The minimum optical phonon frequency, maximum zone-centre phonon frequency without LO shift and formation energy given here for 12 crystals that contain tin are results of MACE-MPA-0 calculations carried out with MACE. Mean atomic masses are taken from the chemical formula and are not results of the calculations.

```
crystal,mean atomic mass (u),min. optical phonon at Γ (cm⁻¹),"max. phonon at Γ, no LO shift (cm⁻¹)",formation energy (eV/atom)
Zn3SnO4 (P4/mmm),47,-271.04,498.50,-1.1512
TiSi2SnO8 (Pmmm),29,-134.34,865.90,-2.4839
HfSn2Pb3O9 (Cmmm),79,-126.92,746.05,-1.9085
Ba3Nb2SnO9 (P6_3/mmc),57,-121.02,761.20,-2.7135
SnTeO5 (Pnma),47,-117.20,851.58,-1.1018
Sn3Se2O4 (C2),64,-45.16,742.19,-1.0115
Au5Sn (R32),184,29.06,120.20,-0.0318
Ge3Sn (P-6m2),84,38.20,250.77,0.0383
HgSnSe2 (R-3m),119,48.64,123.67,-0.2727
Au2PdSn (F-43m),155,79.77,115.86,-0.1921
Ni2CuSn (Ama2),75,81.61,226.12,-0.1225
Fe3Sn (Fm-3m),72,166.40,224.99,0.0881
```

The minimum optical phonon frequency ranges from -271.04 cm⁻¹ for Zn3SnO4 to 166.40 cm⁻¹ for Fe3Sn. Crystals with a higher formation energy tend to have a higher minimum optical phonon frequency as well. This does not hold for Zn3SnO4 and Ba3Nb2SnO9. The formation energy of Zn3SnO4 is higher, -1.1512 eV/atom against -2.7135 eV/atom, while its minimum optical phonon frequency is lower, -271.04 cm⁻¹ against -121.02 cm⁻¹. Au5Sn is also an exception. Although a higher formation energy is recorded for Au5Sn than for HgSnSe2 (-0.0318 eV/atom vs. -0.2727 eV/atom), a lower minimum optical phonon frequency is obtained for it (29.06 cm⁻¹ vs. 48.64 cm⁻¹). Any phonon frequency shown as negative is to be read as imaginary. An imaginary frequency is taken to mean that the structure is not stable in this form.